## Computed volume per atom, band gap and effective electron mass for crystals of space group Fm-3m that contain bromine

Using PBEsol in Quantum ESPRESSO 7.5, we calculated the volume per atom, band gap and effective electron mass of 10 crystals of space group Fm-3m that contain bromine, and the results are listed below. Unlike the other columns, the mean atomic mass comes straight from the formula rather than from the calculations.

```
crystal     volume per atom (Å³)  mean atomic mass (u)  band gap (eV)  electron mass (mₑ)
CsRbCd2Br6                 32.77                  92.3           0.66                0.15
Cs2CdPbBr6                 36.43                 106.5           1.65                0.26
Cs2AgBiBr6                 35.00                 106.2           1.10                0.28
Na2TeBr6                   32.12                  72.6           1.66                0.32
Rb2TeBr6                   34.24                  86.4           1.81                0.36
Cs2TeBr6                   35.70                  97.0           1.91                0.39
Cs3YBr6                    44.90                  96.7           4.08                0.39
Cs2PdBr6                   32.69                  94.6           0.58                0.50
KBa2BrO6                   14.88                  49.0           1.47                0.60
Cs2NaYBr6                  35.33                  85.7           4.18                1.21
```

The table spans volume per atom values from 14.88 Å³ for KBa2BrO6 up to 44.90 Å³ for Cs3YBr6. In most cases, the crystals with a larger volume per atom also show a higher mean atomic mass. Exceptions exist. For Cs2NaYBr6, the volume per atom is 35.33 Å³ and the mean atomic mass 85.7 u, for Cs2PdBr6 they are 32.69 Å³ and 94.6 u, so the volume per atom of Cs2NaYBr6 is larger while its mean atomic mass is lower. The same happens with Cs3YBr6 and Cs2AgBiBr6: Cs3YBr6 has a larger volume per atom than Cs2AgBiBr6 (44.90 Å³ vs. 35.00 Å³) but a lower mean atomic mass (96.7 u vs. 106.2 u). Of the crystals listed, 7 contain caesium. Their mean volume per atom is 36.12 Å³, while the others have a mean of 27.08 Å³.